All values in the table are calculated results: the degree of spin polarisation near the Fermi level, maximum atomic spin moment, mean nearest-neighbour distance and density of 12 crystals that contain manganese, obtained with LDA in Quantum ESPRESSO.

| crystal | degree of spin polarisation (%) | max. spin moment of an atom (μB) | mean nearest-neighbour distance (Å) | density (g/cm³) |
|---|---|---|---|---|
| ScMn2CrN (P4/mmm) | 3.35 | 0.98 | 2.0463 | 6.69 |
| Mn2CrGaN (P4/mmm) | 4.73 | 1.04 | 2.0011 | 7.97 |
| Mn2CrAlN (P4/mmm) | 6.30 | 0.96 | 2.0001 | 6.57 |
| Mn2FeNi3 (Cmmm) | 10.44 | 2.13 | 2.3422 | 9.37 |
| MnPd3 (Cu3Au type) | 13.49 | 3.65 | 2.6949 | 11.22 |
| MnGa (P4/mmm) | 28.05 | 2.25 | 2.5598 | 8.46 |
| MnS (rock salt) | 28.41 | 3.18 | 2.3982 | 5.24 |
| MnNiAg2 (P4/mmm) | 38.81 | 3.65 | 2.6294 | 9.82 |
| Mn2FeAuO4 (Pmmm) | 43.22 | 3.68 | 1.9820 | 8.55 |
| MnPd (P4/mmm) | 47.93 | 3.71 | 2.6276 | 9.67 |
| TiMn2AuO4 (Pmmm) | 60.88 | 3.87 | 2.0232 | 7.81 |
| MnFe2Ge (Heusler) | 94.53 | 2.38 | 2.4072 | 9.25 |

MnPd3 comes out with the largest mean nearest-neighbour distance in the table, 2.6949 Å, while Mn2FeAuO4 has the smallest, 1.9820 Å. Crystals with a larger mean nearest-neighbour distance mostly also have a higher density. This does not hold for MnS and Mn2FeAuO4, though: the mean nearest-neighbour distance of MnS is larger (2.3982 Å compared with 1.9820 Å), yet its density is lower than that of Mn2FeAuO4 (5.24 g/cm³ compared with 8.55 g/cm³). Although MnS and MnFe2Ge are very close in mean nearest-neighbour distance, at 2.3982 Å and 2.4072 Å, their densities of 5.24 g/cm³ and 9.25 g/cm³ are far apart.